The table below lists the calculated maximum gap near the Fermi level and maximum shift of a host atom of 10 point defects in crystals that contain phosphorus. All values were obtained with PBEsol in GPAW 26.7.0.

| crystal | crystal structure | defect | max. gap near the Fermi level (eV) | max. shift of a host atom (Å) |
|---|---|---|---|---|
| Al4As3P | Pmm2 | P-on-As antisite (site 1 of 2), cell of 32 atoms | 1.22 | 0.065 |
| B2PN | R3m | B-on-N antisite, cell of 28 atoms | 0.30 | 0.077 |
| FePI | Pmn2_1 | Fe-on-P antisite, cell of 24 atoms | 0.32 | 0.080 |
| Sr3P4 | Fdd2 | P vacancy (8-fold site), cell of 27 atoms | 0.58 | 0.111 |
| Cs2SiAsP | Ima2 | P-on-Si antisite, cell of 30 atoms | 0.53 | 0.152 |
| Al3As2P | P3m1 | Al vacancy (next to 3 As and 1 P), cell of 23 atoms | 0.97 | 0.174 |
| ZnGeP2 | I-42d | Ge vacancy, cell of 31 atoms | 0.75 | 0.226 |
| CaZn2P2 | P-3m1 | H interstitial, cell of 31 atoms | 0.44 | 0.531 |
| FePO3 | R3m | Fe vacancy, cell of 39 atoms | 0.34 | 1.044 |
| Li4PH | C2/c | Li vacancy, cell of 23 atoms | 0.31 | 1.046 |

Among these crystals, the Li vacancy in Li4PH has the largest maximum shift of a host atom at 1.046 Å, while the P-on-As antisite in Al4As3P has the smallest at 0.065 Å. Within this table, the maximum shift of a host atom and the maximum gap near the Fermi level show no clear relation to each other.